Table of maximum atomic spin moment and mean nearest-neighbour distance for crystals of three elements

Calculated maximum atomic spin moment and mean nearest-neighbour distance (method PBEsol, code unnamed) are tabulated for 12 crystals of three elements.

```
crystal   structure  max. spin moment of an atom (μB)  mean nearest-neighbour distance (Å)
GaMo4S8       F-43m                             0.085                                2.315
Mn2AlB2        Cmmm                             0.343                                1.991
Ta3FeS6      P6_322                             0.405                                2.322
TiAlCu         Imma                             0.706                                2.588
VSnO4          Cmmm                             0.853                                1.941
CoNiPt         P3m1                             1.859                                2.485
Al3FeNi4       Cmmm                             2.594                                2.450
MnCoNi6        Amm2                             2.958                                2.436
LaMnO3         R-3c                             3.095                                2.051
MnCoPt6        P4mm                             3.646                                2.705
HoYN2        P4/mmm                             3.854                                2.414
GdB3C3          R3m                             6.782                                1.664
```

No systematic dependence of the mean nearest-neighbour distance on the maximum atomic spin moment is apparent. MnCoPt6 has the largest mean nearest-neighbour distance in the table (2.705 Å), and GdB3C3 has the smallest mean nearest-neighbour distance (1.664 Å).